**Crystals that contain zinc: effective hole mass and formation energy**

The table below lists the effective hole mass and formation energy of 9 crystals that contain zinc, all calculated with r2SCAN+D3(BJ)-ATM in the unnamed code.

```
crystal	hole mass (mₑ)	formation energy (eV/atom)
Zn3Al3SbAs2Se3 (Cm)	0.269	-0.647
Mg2Zn2CdTe5 (Imm2)	0.383	-0.727
Zn8Te2Se3S3 (P3m1)	0.340	-0.785
MgZn3Se4 (Cc)	0.371	-0.978
Mg2Zn2CdSe5 (Imm2)	0.478	-1.056
Zn3BeS4 (P-43m)	0.480	-1.076
MgZn4S5 (Imm2)	0.459	-1.160
ZnSn3O4 (Pmm2)	0.556	-1.332
Zn4SiSnO8 (F-43m)	2.376	-1.890
```

The formation energy is highest for Zn3Al3SbAs2Se3 (-0.647 eV/atom) and lowest for Zn4SiSnO8 (-1.890 eV/atom). On the whole, the effective hole mass goes down as the formation energy goes up: where the formation energy is higher, the effective hole mass is mostly smaller. Compare Mg2Zn2CdTe5 with Zn8Te2Se3S3: the formation energy is -0.727 eV/atom for Mg2Zn2CdTe5 and -0.785 eV/atom for Zn8Te2Se3S3, so Mg2Zn2CdTe5 has the higher formation energy. Even so, its effective hole mass of 0.383 mₑ is larger than the 0.340 mₑ of Zn8Te2Se3S3. If you separate out the 4 crystals that contain selenium, their mean formation energy is -0.867 eV/atom, compared with -1.237 eV/atom for the rest.